Results for crystals of space group P-3m1 that contain sulfur: densities of states near the Fermi level

We calculated the densities of states near the Fermi level of 6 crystals of space group P-3m1 that contain sulfur with PBE, using GPAW, and collected the results in this table. All geometries were relaxed with PBE+D3(BJ) first, and the values here were calculated on those. Unlike the other columns, the mean atomic mass is simply worked out from each formula.

```
crystal    DOS within 0.2 eV of the Fermi level (states/eV per atom)  mean atomic mass (u)
TaPtSe2S2                                                      0.338                 99.68
NbSeS                                                          0.890                 67.98
TaSnS4                                                         0.318                 71.32
TiVS4                                                          0.439                 37.84
LiMo3S6                                                        0.561                 48.72
NbTeS                                                          0.608                 84.19
```

Sorting by mean atomic mass doesn't bring the density of states near the Fermi level into any clear order here. Among these, NbSeS has the highest density of states near the Fermi level (0.890 states/eV per atom) and TaSnS4 has the lowest density of states near the Fermi level (0.318 states/eV per atom).